The following table gives calculated values for 6 crystals that contain gallium: the Fermi velocity and formation energy, obtained with LDA in the unnamed plane-wave code.

| crystal | mean Fermi velocity (×10⁵ m/s) | formation energy (eV/atom) |
|---|---|---|
| GaCuO2 (P3m1) | 1.241 | -1.25 |
| GaAuO2 (P4/mmm) | 2.304 | -0.56 |
| Sc2GaCo (P4/mmm) | 3.739 | -0.56 |
| MnGaNiRh (Pmmm) | 4.008 | -0.27 |
| GaBi (NiAs type) | 8.998 | 0.12 |
| GaBi (CsCl type) | 12.249 | 0.13 |

With 12.249 ×10⁵ m/s, the Fermi velocity of GaBi (CsCl type) is the highest in the table. The Fermi velocity of GaCuO2, 1.241 ×10⁵ m/s, is the lowest. On the whole, the Fermi velocity and the formation energy rise together: where the Fermi velocity is higher, the formation energy is mostly higher too.